The table lists electron affinity, surface energy, mean nearest-neighbour distance and band gap for 9 films that contain zirconium, all calculated with r2SCAN in VASP 6.6.1.

```
crystal	crystal structure	film	electron affinity (eV)	surface energy (J/m²)	mean nearest-neighbour distance (Å)	band gap (eV)
Cs2ZrI6(111)	Fm-3m	6.7 Å	3.66	0.06	3.1190	2.34
ZrHfO4(010)	Pc	5.2 Å	3.19	1.34	1.9946	4.42
ZrGeO4(001)	I4_1/a	7.9 Å	3.33	1.14	1.8327	4.49
ZrSeO(100)	P4/nmm	3.6 Å	4.31	0.40	2.3274	1.61
CaZrNi2Sb2(11-20)	R3m	6.5 Å	3.75	1.34	2.5722	0.19
BaZrS3(100)	Pnma	14.2 Å	4.61	0.57	2.5973	1.53
ZrSeS(110)	Imma	8.0 Å	5.10	0.52	2.5308	0.76
Zr2HfS6(11-20)	P-3m1	7.0 Å	4.73	0.13	2.4655	1.34
ZrHfSe4(010)	P2_1/m	7.9 Å	4.37	0.72	2.5520	1.09
```

Of all entries, ZrSeS(110) shows the largest electron affinity (5.10 eV) and ZrHfO4(010) the smallest (3.19 eV). There is a general tendency here for a larger band gap to go with a smaller electron affinity. Against the trend, BaZrS3(100) has an electron affinity of 4.61 eV, larger than the 3.75 eV of CaZrNi2Sb2(11-20), even though its band gap of 1.53 eV is larger than the 0.19 eV of CaZrNi2Sb2(11-20). Split by whether they contain sulfur: 3 crystals do, with a mean electron affinity of 4.81 eV, and the rest average 3.77 eV.